### Calculated values of formation energy and band gap for crystals that contain phosphorus

Using revPBE in GPAW 26.7.0, we calculate the formation energy and band gap for each of 15 crystals that contain phosphorus. The table shows the values.

| crystal | structure | formation energy (eV/atom) | band gap (eV) |
|---|---|---|---|
| NbP | zinc blende | -0.0926 | 0.000 |
| In3SbAsP | Imm2 | -0.1987 | 0.000 |
| AlGa3Sb2P2 | Amm2 | -0.2602 | 0.168 |
| GaIn2AsP2 | Cm | -0.2922 | 0.200 |
| AlIn2AsP2 | Cm | -0.3530 | 0.721 |
| Ga3As2P | P3m1 | -0.3580 | 0.394 |
| Ga8As7P | Cm | -0.3666 | 0.215 |
| Al5Ga3As7P | Cm | -0.4529 | 1.175 |
| ScP2 | P6/mmm | -0.4772 | 0.000 |
| Al3GaP4 | P-43m | -0.5790 | 1.713 |
| NbP | rock salt | -0.6196 | 0.000 |
| Sc2PI3 | P4/mmm | -0.8290 | 0.000 |
| NbP | I4_1md | -1.0141 | 0.000 |
| Sc2PBr3 | P4/mmm | -1.2446 | 0.000 |
| BaLaPbPO6 | F-43m | -2.0885 | 2.719 |

The band gap does not follow the formation energy in any clear way in this set.

revPBE tends to underestimate band gaps compared with measurement.